Crystals of space group F-43m: lattice parameter a and density of states near the Fermi level

The table below lists lattice parameter a and density of states near the Fermi level for 10 crystals of space group F-43m, calculated with PBEsol in SIESTA.

```json
[
  {"crystal": "Li2AuGe", "a (Å)": 6.1768, "DOS within 0.2 eV of the Fermi level (states/eV per atom)": 0.252},
  {"crystal": "ZnBe4Ag", "a (Å)": 6.2191, "DOS within 0.2 eV of the Fermi level (states/eV per atom)": 0.141},
  {"crystal": "Li2CuGe", "a (Å)": 5.8953, "DOS within 0.2 eV of the Fermi level (states/eV per atom)": 0.255},
  {"crystal": "ScAlCdPt", "a (Å)": 6.5191, "DOS within 0.2 eV of the Fermi level (states/eV per atom)": 0.452},
  {"crystal": "Mg2AuSn", "a (Å)": 6.8951, "DOS within 0.2 eV of the Fermi level (states/eV per atom)": 0.478},
  {"crystal": "Li2AgGe", "a (Å)": 6.2024, "DOS within 0.2 eV of the Fermi level (states/eV per atom)": 0.265},
  {"crystal": "ZnBe4Pd", "a (Å)": 6.0904, "DOS within 0.2 eV of the Fermi level (states/eV per atom)": 0.163},
  {"crystal": "Li2AgSn", "a (Å)": 6.4920, "DOS within 0.2 eV of the Fermi level (states/eV per atom)": 0.259},
  {"crystal": "Li2InAg", "a (Å)": 6.5058, "DOS within 0.2 eV of the Fermi level (states/eV per atom)": 0.317},
  {"crystal": "LiMgPtSn", "a (Å)": 6.4347, "DOS within 0.2 eV of the Fermi level (states/eV per atom)": 0.269}
]
```

The density of states near the Fermi level of Mg2AuSn is the highest in the set (0.478 states/eV per atom), and that of ZnBe4Ag is the lowest (0.141 states/eV per atom). Density of states near the Fermi level tends to follow lattice parameter a: the entries with a larger lattice parameter a mostly show a higher density of states near the Fermi level.

Compare ZnBe4Ag with Li2CuGe: lattice parameter a 6.2191 Å against 5.8953 Å, so ZnBe4Ag has the larger lattice parameter a. Its density of states near the Fermi level, 0.141 states/eV per atom, is still lower than the 0.255 states/eV per atom of Li2CuGe. The lattice parameter a of ScAlCdPt (6.5191 Å) is close to that of Li2InAg (6.5058 Å). Their density of states near the Fermi level values, 0.452 states/eV per atom and 0.317 states/eV per atom, are not. Density of states near the Fermi level is not monotonic down the group: Li2CuGe 0.255 states/eV per atom, Li2AgGe 0.265 states/eV per atom, Li2AuGe 0.252 states/eV per atom.